# Table of computed formation energy and mean nearest-neighbour distance for crystals of two elements

The following table presents the formation energy and mean nearest-neighbour distance of 10 crystals of two elements, as calculated with PET-OMat-S using UPET.

| crystal | formation energy (eV/atom) | mean nearest-neighbour distance (Å) |
|---|---|---|
| Nb3Ag (Cu3Au type) | 0.25 | 2.9499 |
| LiGa3 (Cu3Au type) | −0.18 | 2.8815 |
| InP (rock salt) | 0.02 | 2.7686 |
| InS (I4/mcm) | −0.45 | 2.7227 |
| LiAl (P4/mmm) | −0.11 | 2.7170 |
| ScCu2 (I4_1/amd) | −0.14 | 2.6965 |
| TiAl (Cmcm) | −0.36 | 2.6577 |
| Si7Sn (R-3m) | 0.07 | 2.4060 |
| SiN (Pnnm) | −0.89 | 1.7525 |
| SiC (Iba2) | 0.42 | 1.7446 |

The values given here reveal no systematic dependence of the mean nearest-neighbour distance on the formation energy.